The numbers in this table are calculated, not measured: mean nearest-neighbour distance and formation energy for 10 crystals of space group P3m1 that contain nitrogen, from r2SCAN runs in the unnamed code.

| crystal | mean nearest-neighbour distance (Å) | formation energy (eV/atom) |
|---|---|---|
| ScAlBN3 | 1.7618 | −1.08 |
| WSiN2 | 1.8160 | −0.68 |
| TiCoN2 | 1.9113 | −0.79 |
| ScAlN2 | 1.9385 | −1.66 |
| TiRuMo2N4 | 2.1027 | −0.57 |
| TaWMo2CN3 | 2.1612 | −0.52 |
| GaInAsN | 2.2442 | 0.13 |
| Zr3HfNb2N6 | 2.2471 | −1.65 |
| Zr2TaC2N | 2.2574 | −1.20 |
| AlIn2Sb2N | 2.3803 | −0.03 |

The mean nearest-neighbour distance of AlIn2Sb2N is largest in the table at 2.3803 Å, while that of ScAlBN3 is smallest at 1.7618 Å. There is no obvious pattern linking formation energy to mean nearest-neighbour distance among these crystals.